**Table of minimum direct gap and effective electron mass for crystals that contain oxygen**

For 12 crystals that contain oxygen, the minimum direct gap and effective electron mass given here come from PBE+D3 calculations run in SIESTA. The crystal structures were relaxed beforehand with PBE. The mean atomic mass needs no calculation of the crystal and is derived from the formula alone.

| crystal | structure | minimum direct gap (eV) | mean atomic mass (u) | electron mass (mₑ) |
|---|---|---|---|---|
| KLaSn2O6 | P4/mmm | 1.44 | 51 | 0.17 |
| LiLaSn2O6 | P4/mmm | 1.74 | 48 | 0.19 |
| MgZn5O6 | Cm | 1.25 | 37 | 0.20 |
| AlGa2InO6 | R3 | 2.46 | 38 | 0.23 |
| SnSiO4 | P-42_1m | 1.53 | 35 | 0.26 |
| Al3InO6 | R3 | 3.59 | 29 | 0.35 |
| BaCaLuAsO6 | P4_2/mmc | 2.97 | 52 | 0.36 |
| Al2O3 | R-3c | 5.73 | 20 | 0.37 |
| LaAl3O6 | R3 | 4.60 | 32 | 0.39 |
| Sn2Bi2O7 | Fd-3m | 2.84 | 70 | 0.40 |
| Na2Ca6BiSbO12 | R-3 | 2.24 | 37 | 0.57 |
| Li8SiGeO8 | Amm2 | 4.44 | 16 | 0.64 |

The minimum direct gap of Al2O3, 5.73 eV, is the largest minimum direct gap listed, while that of MgZn5O6, 1.25 eV, is the smallest minimum direct gap. In general, the effective electron mass is larger where the minimum direct gap is larger. The tendency does not hold for Al3InO6 and Na2Ca6BiSbO12. With a larger minimum direct gap (3.59 eV against 2.24 eV), Al3InO6 still has a smaller effective electron mass (0.35 mₑ against 0.57 mₑ). The 4 crystals that contain aluminium have a mean minimum direct gap of 4.09 eV, the others one of 2.31 eV.